Results for films that contain barium: surface energy and mean nearest-neighbour distance

Calculations with PBEsol in GPAW were carried out for 19 films that contain barium, and the resulting surface energy and mean nearest-neighbour distance are collected below.

| crystal | crystal structure | film | surface energy (J/m²) | mean nearest-neighbour distance (Å) |
|---|---|---|---|---|
| Ba3Sr(110) | Fm-3m | 3.4 Å | 0.418 | 4.18 |
| BaBr2(001) | Pnma | 14.8 Å | 0.234 | 3.20 |
| BaSn3(0001) | P6_3/mmc | 10.8 Å | 0.408 | 3.14 |
| BaAu2(11-20) | P6/mmm | 7.2 Å | 0.743 | 2.94 |
| BaMgGe(100) | P4/nmm | 6.9 Å | 0.859 | 2.94 |
| BaCd2Sb2(10-11) | P-3m1 | 7.3 Å | 0.320 | 2.91 |
| BaLiBi(11-20) | P-6m2 | 4.9 Å | 0.542 | 2.91 |
| BaIF(100) | P4/nmm | 13.8 Å | 0.364 | 2.90 |
| BaMg2Ge2(100) | I4/mmm | 6.9 Å | 0.946 | 2.79 |
| BaMn2Sb2(101) | I4/mmm | 4.2 Å | 0.749 | 2.75 |
| BaSi2(11-20) | P6/mmm | 10.2 Å | 0.488 | 2.72 |
| BaPtAs(001) | P2_13 | 10.1 Å | 0.786 | 2.68 |
| BaPd2As2(100) | I4/mmm | 8.9 Å | 0.769 | 2.63 |
| BaGe5(110) | Imma | 4.2 Å | 0.501 | 2.63 |
| BaNi2As2(001) | C2/m | 7.8 Å | 0.731 | 2.48 |
| BaCu2S2(100) | I4/mmm | 5.8 Å | 0.869 | 2.42 |
| BaMoS4(001) | I4_1/a | 8.1 Å | 0.173 | 2.34 |
| Ba2CaMoO6(110) | Fm-3m | 8.8 Å | 0.962 | 2.11 |
| BaCSNCl(010) | P2_1/m | 6.9 Å | 0.318 | 1.96 |

Of the crystals listed, Ba3Sr(110) has the largest mean nearest-neighbour distance, at 4.18 Å, and BaCSNCl(010) the smallest, at 1.96 Å. No consistent tendency linking the mean nearest-neighbour distance to the surface energy is observed in the table. Nearly equal values of the mean nearest-neighbour distance are found for BaAu2(11-20) and BaIF(100) (2.94 Å, 2.90 Å), but the surface energy is clearly different (0.743 J/m² against 0.364 J/m²).